## Crystals that contain platinum: calculated band gaps

Listed below are 6 crystals that contain platinum together with their band gaps, as calculated with HSE03 using VASP. All calculations start from structures relaxed beforehand with PBE+D3(BJ). The mean atomic mass follows from the chemical formula, so it does not depend on the calculations.

```
crystal            band gap (eV)  mean atomic mass (u)
PtTe2 (CdI2 type)           0.00                 150.1
Hf3PtSe5S3 (P3m1)           0.49                 101.8
PtSn2S6 (P-3m1)             1.12                  69.4
HfPtSe4 (P2/m)              0.38                 114.9
PtSe2 (CdI2 type)           0.00                 117.7
PtMoTeSe3 (P3m1)            0.00                 109.3
```

Crystals with a larger band gap tend to have a lower mean atomic mass. HfPtSe4 and PtMoTeSe3 run against this tendency. HfPtSe4 has the larger band gap of the two (0.38 eV and 0.00 eV), while its mean atomic mass is higher (114.9 u and 109.3 u).